## Crystals of space group R-3m: minimum direct gaps

We calculated minimum direct gaps for 10 crystals of space group R-3m. The method was rSCAN. The program was VASP 6.6.1. The results are listed below. Geometries were taken from an r2SCAN relaxation done beforehand. The mean atomic mass is derived from the formula, not from the calculations.

| crystal | mean atomic mass (u) | minimum direct gap (eV) |
|---|---|---|
| GaIn3Cd2O8 | 54.8 | 1.6 |
| YAgO2 | 57.2 | 3.5 |
| Ca2BrN | 43.5 | 2.8 |
| GaAgO2 | 52.4 | 2.3 |
| NaPt2S3 | 84.9 | 1.2 |
| KPt2S3 | 87.6 | 1.4 |
| RbPt2S3 | 95.3 | 1.4 |
| Ba3Nb2O8 | 55.8 | 5.4 |
| CsPt2S3 | 103.2 | 1.5 |
| SnPb4Te5 | 158.6 | 0.9 |

- The minimum direct gap ranges from 0.9 eV for SnPb4Te5 to 5.4 eV for Ba3Nb2O8.
- Where the minimum direct gap is larger, the mean atomic mass is usually lower.
- Compare CsPt2S3 with NaPt2S3. The minimum direct gap of CsPt2S3, 1.5 eV, is larger than the 1.2 eV of NaPt2S3. The mean atomic mass of CsPt2S3, 103.2 u, is higher than the 84.9 u of NaPt2S3. This goes against the tendency.